Calculations with PBE+D3(BJ) in CP2K 2026.2 provide the longitudinal speed of sound, elastic constant C12 and elastic constant C13 of the 9 crystals of space group R3m compiled below.

| crystal | longitudinal speed of sound (km/s) | C12 (GPa) | C13 (GPa) |
|---|---|---|---|
| ZnSiN2 | 7.9 | 108.79 | 90 |
| AlInP2 | 5.8 | 49.74 | 41 |
| Al2AsP | 6.7 | 49.62 | 40 |
| ZnHgS2 | 3.9 | 46.20 | 47 |
| Cd2AsCl | 2.9 | 43.95 | 15 |
| InBSbAs | 4.6 | 38.97 | 35 |
| AlBSbAs | 5.7 | 37.23 | 33 |
| GaBSbAs | 5.2 | 37.18 | 33 |
| Ga2In2Bi3As | 3.0 | 36.82 | 24 |

Across the table, elastic constant C13 and longitudinal speed of sound tend to increase together: crystals with a higher elastic constant C13 mostly have a higher longitudinal speed of sound. ZnHgS2 and AlBSbAs depart from this tendency. ZnHgS2 has the higher elastic constant C13 (47 GPa against 33 GPa), yet its longitudinal speed of sound (3.9 km/s) is lower than that of AlBSbAs (5.7 km/s).